### Results for crystals of space group R3m: density of states at the Fermi level and density

Using LDA in SIESTA, we calculate the density of states at the Fermi level and density for each of 8 crystals of space group R3m. The table shows the values.

\begin{tabular}{lrr}
\hline
crystal & DOS at the Fermi level (states/eV per atom) & density (g/cm³) \\
\hline
GePb2C & 0.24 & 8.4 \\
GaBiTeSe2 & 0.09 & 7.2 \\
InTlPN & 0.19 & 7.3 \\
GaAsTeSe2 & 0.07 & 6.1 \\
TlBAsP & 0.16 & 6.8 \\
ScSbTe2S & 0.01 & 5.8 \\
AlGaTeSe2 & 0.26 & 5.5 \\
GeSn2C & 0.17 & 6.1 \\
\hline
\end{tabular}

- Sorting by density of states at the Fermi level leaves the density without a clear pattern.
- The 4 crystals that contain tellurium have a mean density of states at the Fermi level of 0.11 states/eV per atom, the others one of 0.19 states/eV per atom.
- Of all entries, AlGaTeSe2 shows the highest density of states at the Fermi level (0.26 states/eV per atom) and ScSbTe2S the lowest density of states at the Fermi level (0.01 states/eV per atom).

LDA typically underestimates volumes a little, so the densities it gives are slightly high. These calculations leave open whether every crystal here can be made. Some of them exist only on paper.